# The mean nearest-neighbour distance and surface energy of films with (110) faces that contain mercury

The table below lists the calculated mean nearest-neighbour distance and surface energy of 6 films with (110) faces that contain mercury. All values were obtained with SevenNet-0 in SevenNet.

| crystal | crystal structure | film | mean nearest-neighbour distance (Å) | surface energy (J/m²) |
|---|---|---|---|---|
| HgCdTe2(110) | Pmc2_1 | 4.0 Å | 2.790 | 0.09 |
| HgTe(110) | zinc blende | 4.7 Å | 2.774 | 0.04 |
| CdHgS2(110) | Pmn2_1 | 14.6 Å | 2.518 | 0.22 |
| HgZnTe2(110) | I-42d | 13.4 Å | 2.694 | 0.14 |
| FeHgPt2(110) | P4/mmm | 8.1 Å | 2.612 | 0.60 |
| YHg(110) | CsCl type | 10.4 Å | 3.187 | 0.62 |

Among these crystals, YHg(110) has the highest surface energy, at 0.62 J/m², and HgTe(110) the lowest, at 0.04 J/m². Knowing the surface energy of one of these crystals says little about its mean nearest-neighbour distance. Averaged over the 3 crystals that contain tellurium, the surface energy is 0.09 J/m². For the remainder, the average is 0.48 J/m².